## Results for the Fermi velocity and density of states near the Fermi level of crystals of space group Pmmm

We calculated the Fermi velocity and density of states near the Fermi level of 12 crystals of space group Pmmm with PW91, using FLEUR MaX-R8.1, and collected the results in the table below. Structural relaxation had been performed beforehand with PBEsol. The mean atomic mass in the table was obtained directly from the formula and not from the calculations.

```
crystal   mean Fermi velocity (×10⁵ m/s)  DOS within 0.2 eV of the Fermi level (states/eV per atom)  mean atomic mass (u)
ScZrVMn                            2.480                                                       1.33                  60.5
MnCoNi2                            2.251                                                       1.15                  57.8
Fe2CoPt                            2.972                                                       1.06                  91.4
NbCoRhRu                           4.044                                                       0.89                  89.0
Ti2ZnSn                            3.247                                                       0.76                  70.0
Fe2PdPt                            4.494                                                       0.63                 103.3
Fe2NiPt                            4.217                                                       0.61                  91.4
ZrNbSi2                            5.160                                                       0.57                  60.1
HfNbSi2                            5.303                                                       0.54                  81.9
AgSbS2                             5.386                                                       0.52                  73.4
Ta2AlGa                            5.700                                                       0.39                 114.7
Al2CuAg                           10.504                                                       0.28                  56.3
```

Of the crystals listed, Al2CuAg had the highest Fermi velocity (10.504 ×10⁵ m/s) and MnCoNi2 the lowest (2.251 ×10⁵ m/s). The Fermi velocity tended to fall as the density of states near the Fermi level rose. The tendency did not hold for ScZrVMn compared with MnCoNi2: with a higher density of states near the Fermi level (1.33 states/eV per atom against 1.15 states/eV per atom), ScZrVMn had a higher Fermi velocity, 2.480 ×10⁵ m/s against 2.251 ×10⁵ m/s. The mean Fermi velocity was 3.089 ×10⁵ m/s among the 3 crystals that contain cobalt and 5.166 ×10⁵ m/s among the others.